Listed here are the density, volume per atom and linear thermal expansion coefficient at 300 K of 8 crystals of space group Pmma, as obtained from PBEsol calculations run in VASP 6.6.1. The mean atomic mass in the table is not a result of the calculations. It follows directly from the formula.

\begin{tabular}{lrrrr}
\hline
crystal & density (g/cm³) & volume per atom (Å³) & mean atomic mass (u) & linear thermal expansion at 300 K (×10⁻⁶/K) \\
\hline
ScTi & 3.90 & 19.76 & 46.4 & 7.8 \\
CdAu & 14.08 & 18.24 & 154.7 & 21.2 \\
VPt & 14.83 & 13.77 & 123.0 & 8.0 \\
NbPt & 15.07 & 15.87 & 144.0 & 7.6 \\
PtMo & 16.24 & 14.87 & 145.5 & 6.5 \\
TaPt & 19.58 & 15.94 & 188.0 & 7.4 \\
IrW & 21.17 & 14.75 & 188.0 & 5.5 \\
OsRe & 22.01 & 14.20 & 188.2 & 4.8 \\
\hline
\end{tabular}

In most cases, the crystals with a larger linear thermal expansion coefficient at 300 K are those with a lower density. The tendency does not hold for CdAu and ScTi. With 21.2 ×10⁻⁶/K against 7.8 ×10⁻⁶/K, CdAu has the larger linear thermal expansion coefficient at 300 K, but with 14.08 g/cm³ against 3.90 g/cm³, its density is higher. Of the crystals in the table, CdAu has the largest linear thermal expansion coefficient at 300 K (21.2 ×10⁻⁶/K) and OsRe the smallest (4.8 ×10⁻⁶/K). Along VPt 8.0 ×10⁻⁶/K, NbPt 7.6 ×10⁻⁶/K, TaPt 7.4 ×10⁻⁶/K, where only one element moves down its group, the linear thermal expansion coefficient at 300 K falls step by step.